Crystals that contain copper: Young's modulus and Poisson's ratio

The table lists the Young's modulus and Poisson's ratio of 10 crystals that contain copper. The values were calculated with PET-OMat-S in UPET.

```
crystal      structure  Young's modulus (GPa)  Poisson's ratio
Al2NiCu3O6        C2/m                    203            0.282
Al4NiCu2Ru        Pmmm                    175            0.303
MgCu2SiS4       Pmn2_1                     79            0.324
CoCu3             C2/m                    160            0.328
Fe2NiCu4Pt        Amm2                    147            0.345
FeCu3       Cu3Au type                    109            0.361
TiNi2Cu            R3m                    111            0.377
Cu6TeSCl2           C2                     41            0.392
Cu2AgSn          P-6m2                     39            0.420
CdCu2Pb        Heusler                     15            0.463
```

Al2NiCu3O6 has the highest Young's modulus in the table (203 GPa). The lowest belongs to CdCu2Pb (15 GPa). Most crystals with a higher Poisson's ratio show a lower Young's modulus. Fe2NiCu4Pt goes against this tendency when set beside MgCu2SiS4. Its Poisson's ratio is higher (0.345 against 0.324). Its Young's modulus is higher (147 GPa against 79 GPa).